Table of distance to the site's neighbours, change in volume per atom and maximum gap near the Fermi level for point defects in crystals that contain gallium

This data set lists the distance to the site's neighbours, change in volume per atom and maximum gap near the Fermi level of 11 point defects in crystals that contain gallium. All values were calculated with PBEsol in GPAW.

```
crystal      crystal structure                                                             defect  mean distance to neighbours (Å)  change in volume (%)  max. gap near the Fermi level (eV)
Ga2CdS4                    I-4                                                             25% Si                           2.1763                   0.7                                 1.7
Al5GaAsP5                   Cm                                                              20% S                           2.4013                  −1.1                                 1.4
AlGa4P5                    R3m                                         Si-doped, cell of 30 atoms                           2.4031                   0.7                                 1.3
Al2GaAs3                  Imm2                                                             10% Si                           2.4039                  −0.3                                 1.2
AlGa2As3                  Imm2  Se-doped, −1% biaxial strain in the (001) plane, cell of 30 atoms                           2.5475                   0.8                                 0.8
GaAlAs2                    R3m                                         Mg-doped, cell of 28 atoms                           2.5576                   1.0                                 0.7
Ga3AlAs4                  P3m1                                          C-doped, cell of 32 atoms                           2.0676                  −3.7                                 0.4
AlGaSbAs                   R3m                                         Te-doped, cell of 28 atoms                           2.7545                   2.4                                 0.4
AlGa4As5                   I-4                                         Pb-doped, cell of 40 atoms                           2.7071                   2.5                                 0.3
Al2Ga2SbAs3               Pmm2                                         Ge-doped, cell of 32 atoms                           2.4471                  −1.3                                 0.3
GaAgTe2                  I-42d                                                           12.5% Hg                           2.7855                   0.8                                 0.2
```

On the whole, change in volume per atom and distance to the site's neighbours rise together: where the change in volume per atom is larger, the distance to the site's neighbours tends to be larger as well. Ga2CdS4 with 25% Si and Ge-doped Al2Ga2SbAs3 go against this tendency. The change in volume per atom of Ga2CdS4 with 25% Si is larger (0.7 % compared with −1.3 %), but its distance to the site's neighbours, at 2.1763 Å, is smaller than the 2.4471 Å of Ge-doped Al2Ga2SbAs3. Pb-doped AlGa4As5 and GaAgTe2 with 12.5% Hg also run against the trend. At 2.5 %, the change in volume per atom of Pb-doped AlGa4As5 is larger than that of GaAgTe2 with 12.5% Hg, which is 0.8 %. Even so, Pb-doped AlGa4As5 has the smaller distance to the site's neighbours: 2.7071 Å, compared with 2.7855 Å for GaAgTe2 with 12.5% Hg. Of the crystals listed, C-doped Ga3AlAs4 has the smallest distance to the site's neighbours (2.0676 Å) and GaAgTe2 with 12.5% Hg the largest (2.7855 Å).